Using MACE 0.3.16 and MACE-MPA-0, we calculated the volume per atom and density for 19 crystals that contain carbon, and the table shows the results. The average atomic mass comes from the chemical formula rather than from the calculations.

| crystal | structure | volume per atom (Å³) | density (g/cm³) | mean atomic mass (u) |
|---|---|---|---|---|
| SnGeSiC | R3m | 18.85 | 5.098 | 57.86 |
| SiGe3C2S2O2 | P1 | 17.32 | 3.511 | 36.61 |
| La2C3 | I-43d | 17.24 | 6.044 | 62.77 |
| Hf4CN | P-42_1m | 15.93 | 12.857 | 123.33 |
| ZrSiC2 | P3m1 | 13.43 | 4.430 | 35.83 |
| Ta4BC | I422 | 13.37 | 15.455 | 124.44 |
| Si5GeSnC5 | Cm | 13.06 | 4.150 | 32.65 |
| Si2CO6 | C222 | 11.83 | 2.561 | 18.24 |
| ZrTa2C3 | C2/c | 11.72 | 11.555 | 81.53 |
| HfTiAl4C5 | R3m | 11.54 | 5.156 | 35.85 |
| Ta3CN2 | Amm2 | 11.51 | 14.013 | 97.15 |
| HfTiC2 | R-3m | 11.46 | 9.074 | 62.59 |
| TaNb3C4 | Pmmm | 11.37 | 9.268 | 63.46 |
| Ta5NbC6 | Cmmm | 11.22 | 13.193 | 89.14 |
| Cr2Fe2C | P4/mmm | 10.64 | 7.108 | 45.54 |
| Ta2VCN2 | P3m1 | 10.40 | 12.056 | 75.48 |
| NbVCN | R3m | 10.09 | 6.985 | 42.47 |
| Ti2CN | Cmmm | 9.83 | 5.142 | 30.44 |
| CrMo2CN2 | Imm2 | 9.81 | 8.012 | 47.32 |

There is a clear tendency here for a higher mean atomic mass to come with a higher density. Compare SiGe3C2S2O2 with Ti2CN. SiGe3C2S2O2 has a higher mean atomic mass, 36.61 u against 30.44 u, and still its density, at 3.511 g/cm³, is lower than that of Ti2CN, at 5.142 g/cm³. At first glance SiGe3C2S2O2 should be the denser crystal, since its atoms are heavier than those of Ti2CN. But each atom also has more space, 17.32 Å³ compared with 9.83 Å³. Because density is mean atomic mass over volume per atom, that larger volume is what puts SiGe3C2S2O2 behind. No crystal in the table exceeds the density of Ta4BC, at 15.455 g/cm³, and none falls below that of Si2CO6, at 2.561 g/cm³.